## Films that contain lutetium: computed band gap and surface energy

The table below lists band gap and surface energy for 9 films that contain lutetium, all calculated with PBE in VASP.

| crystal | crystal structure | film | band gap (eV) | surface energy (J/m²) |
|---|---|---|---|---|
| LuYV2O8(100) | I-4m2 | 7.1 Å | 2.99 | 0.5 |
| LuYSe2F2(11-20) | R-3m | 6.1 Å | 1.94 | 0.7 |
| LuScBiSb(11-20) | R3m | 4.3 Å | 0.50 | 0.8 |
| Li2LuIn(110) | Heusler | 4.8 Å | 0.00 | 0.7 |
| LuH2(111) | fluorite | 5.8 Å | 0.00 | 0.9 |
| LuRuB4(010) | Pbam | 11.4 Å | 0.00 | 2.9 |
| Lu2Al2InAs(010) | Amm2 | 6.3 Å | 0.00 | 0.8 |
| LuRu2Si2(100) | I4/mmm | 6.2 Å | 0.00 | 2.2 |
| LuGa3(111) | Cu3Au type | 12.2 Å | 0.00 | 0.9 |

The highest surface energy in the table belongs to LuRuB4(010), at 2.9 J/m², and the lowest to LuYV2O8(100), at 0.5 J/m². Sorting by surface energy mostly sorts by band gap in reverse: crystals with a higher surface energy generally show a smaller band gap. LuScBiSb(11-20) and Li2LuIn(110) are a case where it does not hold. LuScBiSb(11-20) has 0.8 J/m² for surface energy and Li2LuIn(110) has 0.7 J/m², yet the band gap of LuScBiSb(11-20) is larger, at 0.50 eV against 0.00 eV.